# How crystals of four elements compare in Poisson's ratio, density and Young's modulus

The table below lists the Poisson's ratio, density and Young's modulus of 6 crystals of four elements, all calculated with MACE-MPA-0+D3(BJ) in MACE.

<table>
<tr><th>crystal</th><th>Poisson's ratio</th><th>density (g/cm³)</th><th>Young's modulus (GPa)</th></tr>
<tr><td>ZrTiPb2O6 (Fm-3m)</td><td>0.4436</td><td>8.04</td><td>58.25</td></tr>
<tr><td>MgZn2CdO4 (Amm2)</td><td>0.3920</td><td>5.02</td><td>65.96</td></tr>
<tr><td>ScNbGe2O8 (I-4m2)</td><td>0.3397</td><td>4.95</td><td>193.27</td></tr>
<tr><td>Mg2ScGa3O8 (Cm)</td><td>0.3367</td><td>4.62</td><td>158.28</td></tr>
<tr><td>SiGe3Sn2N8 (C2)</td><td>0.3219</td><td>5.72</td><td>189.00</td></tr>
<tr><td>Ca2ScNbO6 (Pmm2)</td><td>0.3027</td><td>3.86</td><td>125.36</td></tr>
</table>

In most rows, density and Poisson's ratio move together: a higher density usually comes with a higher Poisson's ratio. SiGe3Sn2N8 and ScNbGe2O8 do not fit the pattern. The density of SiGe3Sn2N8, 5.72 g/cm³, is higher than that of ScNbGe2O8, 4.95 g/cm³, but its Poisson's ratio is lower: 0.3219 versus 0.3397. Across the table, densities run from 3.86 g/cm³ for Ca2ScNbO6 to 8.04 g/cm³ for ZrTiPb2O6. A mean density of 4.48 g/cm³ for the 3 crystals that contain scandium stands against 6.26 g/cm³ for all the others.